The table covers 10 films with (11-20) faces that contain silicon. Their work function, surface energy and density of states near the Fermi level were obtained from calculations with PBEsol in VASP 6.6.1.

| crystal | crystal structure | film | work function (eV) | surface energy (J/m²) | DOS within 0.2 eV of the Fermi level (states/eV per atom) |
|---|---|---|---|---|---|
| NbSi3C4(11-20) | R3m | 4.7 Å | 4.69 | 2.46 | 0.23 |
| Si3Ge3C2(11-20) | P3m1 | 8.4 Å | 4.47 | 0.58 | 0.27 |
| MoSiC2(11-20) | P6_3mc | 4.6 Å | 4.75 | 1.97 | 0.32 |
| WSiC2(11-20) | R3m | 9.3 Å | 4.72 | 2.19 | 0.41 |
| SrSi2(11-20) | R-3m | 7.8 Å | 2.96 | 0.98 | 0.49 |
| NbSi2B(11-20) | R3m | 7.8 Å | 4.39 | 1.78 | 0.53 |
| AlCo2Si2(11-20) | P-3m1 | 7.8 Å | 4.91 | 1.90 | 0.54 |
| CoNiSi2Ge2(11-20) | R3m | 3.9 Å | 4.63 | 1.38 | 0.56 |
| CaSi2(11-20) | R-3m | 7.6 Å | 3.54 | 1.20 | 0.56 |
| YSi2(11-20) | P6/mmm | 4.1 Å | 4.36 | 1.09 | 0.83 |

NbSi3C4(11-20) has the highest surface energy in the table (2.46 J/m²), and Si3Ge3C2(11-20) has the lowest surface energy (0.58 J/m²). The surface energy follows the work function in most cases: a larger work function, a higher surface energy. Si3Ge3C2(11-20) has a larger work function than CaSi2(11-20), 4.47 eV against 3.54 eV, but a lower surface energy, 0.58 J/m² against 1.20 J/m². This runs against the trend. The work function of NbSi3C4(11-20) (4.69 eV) is close to that of CoNiSi2Ge2(11-20) (4.63 eV). Their surface energies, 2.46 J/m² and 1.38 J/m², are not.